A computational survey of formation energy, volume per atom and density of states near the Fermi level in crystals of space group P2/m

For 7 crystals of space group P2/m, the formation energy, volume per atom and density of states near the Fermi level were determined by calculation. The method was PBE+D3(BJ) and the code was VASP.

```
crystal     formation energy (eV/atom)  volume per atom (Å³)  DOS within 0.2 eV of the Fermi level (states/eV per atom)
TiSnTe4                        −0.3725                 28.63                                                        0.5
PdPtS4                         −0.3827                 16.83                                                        0.2
NbAlSb2Cl2                     −0.3853                 23.12                                                        0.6
VSnS4                          −0.6401                 19.48                                                        0.4
ZrTiAs2Br2                     −0.8399                 22.78                                                        0.4
LaVSe4                         −0.9456                 24.35                                                        0.6
ScNbS4                         −1.3784                 19.81                                                        0.1
```

Values of the formation energy range from −1.3784 eV/atom for ScNbS4 to −0.3725 eV/atom for TiSnTe4. Comparison of the formation energy with the density of states near the Fermi level reveals no consistent trend across these crystals. Comparing PdPtS4 with NbAlSb2Cl2, the formation energy is almost unchanged (−0.3827 eV/atom and −0.3853 eV/atom), yet the density of states near the Fermi level separates them clearly, with 0.2 states/eV per atom and 0.6 states/eV per atom.